# Calculated density of states near the Fermi level, distance to the site's neighbours, substitution energy and change in volume per atom of hafnium-doped crystals

For 11 hafnium-doped crystals, we calculated the density of states near the Fermi level, distance to the site's neighbours, substitution energy and change in volume per atom with r2SCAN as implemented in the unnamed plane-wave code.

```
crystal	crystal structure	defect	DOS within 0.4 eV of the Fermi level (states/eV per atom)	mean distance to neighbours (Å)	substitution energy (eV)	change in volume (%)
Ba5Ga5Sn	P-6m2	Hf-doped, cell of 33 atoms	0.4	3.36	2.203	-3.540
Pa	fcc	Hf-doped, cell of 27 atoms	1.7	3.26	0.220	-0.444
ScAl2	cubic Laves	Hf-doped, cell of 24 atoms	0.5	3.14	0.113	-0.761
Zr2PtIr3Si4	P-4m2	Hf-doped, cell of 30 atoms	0.3	3.11	0.457	-0.187
Ti2Sn	P6_3/mmc	Hf-doped, cell of 36 atoms	0.8	3.06	0.027	0.703
YSi2	I4_1/amd	Hf-doped, cell of 30 atoms	0.4	3.00	1.628	-1.459
Ti3Co2NiSi3	Amm2	Hf-doped, cell of 36 atoms	0.6	2.85	0.142	0.985
TiB	Pnma	Hf-doped, cell of 32 atoms	0.5	2.43	0.515	1.477
Nb5C2N3	Cm	Hf-doped, cell of 30 atoms	0.5	2.28	0.166	0.746
WMo2C3	P-6m2	Hf-doped, cell of 24 atoms	0.3	2.28	0.630	1.764
Ta2NbN3	P-62c	Hf-doped, cell of 36 atoms	0.1	2.21	-1.336	0.562
```

In most cases, the crystals with the larger distance to the site's neighbours have the smaller change in volume per atom. The tendency does not hold for Hf-doped Ti3Co2NiSi3 and Hf-doped Ta2NbN3. Although Hf-doped Ti3Co2NiSi3 has a larger distance to the site's neighbours, 2.85 Å compared with 2.21 Å, its change in volume per atom of 0.985 % is larger than the 0.562 % of Hf-doped Ta2NbN3.